This table gives calculated values of the ionisation energy and minimum direct gap for 15 films that contain sulfur. All values come from PBE0@PBE calculations run in GPAW 26.7.0. Before these calculations, the structures had been relaxed with another method, PBE.

| crystal | crystal structure | film | ionisation energy (eV) | minimum direct gap (eV) |
|---|---|---|---|---|
| Mg2SO(110) | P4/mmm | 14.6 Å | 7.235 | 5.193 |
| Zn3SO2(110) | Cmc2_1 | 5.2 Å | 7.812 | 4.257 |
| ZnS(10-10) | wurtzite | 16.7 Å | 7.231 | 4.029 |
| SrS(110) | rock salt | 12.9 Å | 5.240 | 3.853 |
| Zn3TeSeS(11-20) | P3m1 | 6.1 Å | 6.623 | 3.518 |
| Cd4SeS3(010) | Cm | 6.4 Å | 7.025 | 3.485 |
| ZnCd2SeS2(11-20) | P3m1 | 6.2 Å | 6.887 | 3.383 |
| CdS(110) | zinc blende | 6.3 Å | 6.937 | 3.332 |
| Zn2SeS(010) | Pmc2_1 | 20.5 Å | 6.822 | 3.323 |
| SnS2(110) | I-42d | 10.8 Å | 7.741 | 3.282 |
| Cd2TeS(11-20) | R3m | 6.7 Å | 6.435 | 2.909 |
| NaBiSeS(100) | Pmn2_1 | 6.3 Å | 5.369 | 2.682 |
| SnS(110) | Pnma | 7.6 Å | 5.910 | 2.286 |
| SnPbSeS(11-20) | R3m | 6.4 Å | 4.986 | 1.833 |
| Pb2SeS(11-20) | R-3m | 10.8 Å | 5.177 | 1.243 |

Of all crystals in the table, Zn3SO2(110) has the highest ionisation energy (7.812 eV), and SnPbSeS(11-20) has the lowest ionisation energy (4.986 eV). As a tendency, a crystal with a larger minimum direct gap also has a higher ionisation energy. Not every pair fits. Take SrS(110) (minimum direct gap 3.853 eV, ionisation energy 5.240 eV) and SnS2(110) (minimum direct gap 3.282 eV, ionisation energy 7.741 eV): SrS(110) has the larger minimum direct gap, yet its ionisation energy is lower. On average, the ionisation energy is 7.075 eV for the 5 crystals that contain zinc. For the remaining crystals it is 6.205 eV.